**Band gaps of crystals that contain rubidium**

The table contains 20 crystals that contain rubidium together with their band gaps, which were calculated with r2SCAN in Quantum ESPRESSO. For the geometry, structures that had previously been relaxed with PBEsol were used. No calculation was needed for the mean atomic mass, as it was obtained from the formula of each crystal.

| crystal | structure | mean atomic mass (u) | band gap (eV) |
|---|---|---|---|
| Rb2Hg7 | P-3m1 | 175 | 0.000 |
| CsRbIBr | I4/mmm | 106 | 4.311 |
| Rb3LiI4 | Pm-3m | 96 | 4.012 |
| CsRbCl2 | P-3m1 | 72 | 5.515 |
| RbAgO | P4/nmm | 70 | 0.734 |
| CsRb3Cl4 | Im-3m | 66 | 5.768 |
| Rb2HgF4 | I4/mmm | 64 | 2.342 |
| Rb2HfCl6 | Fm-3m | 62 | 4.270 |
| Rb2TiCl6 | Fm-3m | 48 | 2.567 |
| CsRbZrF6 | P3m1 | 47 | 7.871 |
| RbK5Cl6 | C2/m | 41 | 5.754 |
| RbLiS2 | P3m1 | 39 | 1.754 |
| Rb2MgF4 | I4/mmm | 39 | 7.318 |
| Rb2MnF6 | Fm-3m | 38 | 3.450 |
| RbZnH3 | cubic perovskite | 31 | 0.000 |
| RbLiMgF4 | P4/mmm | 28 | 6.365 |
| Rb2MgZnH6 | Fm-3m | 27 | 0.892 |
| RbP3C5 | Amm2 | 26 | 0.000 |
| RbMgH3 | cubic perovskite | 23 | 3.017 |
| RbB3C5 | Amm2 | 20 | 0.000 |

Splitting the table into the 4 crystals that contain caesium and the rest gave a mean band gap of 5.866 eV for the first group and 2.655 eV for the second. I looked for a link between band gap and mean atomic mass but found none that was clear in these data.